For this screening we calculated the defect formation energy and gap between filled and empty levels of 8 point defects in crystals that contain selenium using PBE+D3(BJ) as implemented in GPAW, and the results are collected in the table.

| crystal | crystal structure | defect | defect formation energy (eV) | gap between filled and empty levels (eV) |
|---|---|---|---|---|
| In4Se3S | P3m1 | S-on-Se antisite (site 1 of 3), cell of 32 atoms | -0.254 | 0.480 |
| Ga8Te3Se3S2 | P3m1 | Te vacancy (site 1 of 3), cell of 47 atoms | 1.529 | 0.373 |
| Ga4TeSeS2 | P3m1 | Ga-on-Te antisite, cell of 32 atoms | 1.649 | 0.000 |
| Ga4Te2SeS | P3m1 | Ga-on-Te antisite (site 1 of 2), cell of 32 atoms | 2.076 | 0.000 |
| Ga3InSeS3 | P3m1 | In-on-Ga antisite (site 1 of 3), cell of 32 atoms | 0.276 | 1.088 |
| SnSe2 | CdI2 type | Se interstitial, cell of 28 atoms | 2.357 | 0.000 |
| Bi6TeSe5 | P3m1 | Se vacancy (site 5 of 5), cell of 35 atoms | 1.767 | 0.027 |
| WMo3Se8 | Pmm2 | Se vacancy (site 1 of 4), cell of 23 atoms | 3.182 | 0.220 |

As a rule, though not without exceptions, a crystal with a larger gap between filled and empty levels in this table has a lower defect formation energy. Not every crystal fits, though. The Se vacancy in WMo3Se8 has a gap between filled and empty levels of 0.220 eV against 0.000 eV for the Ga-on-Te antisite in Ga4TeSeS2, but its defect formation energy, at 3.182 eV, is higher than the 1.649 eV of the Ga-on-Te antisite in Ga4TeSeS2. The 5 crystals that contain sulfur have a mean defect formation energy of 1.055 eV, compared with 2.435 eV for the rest.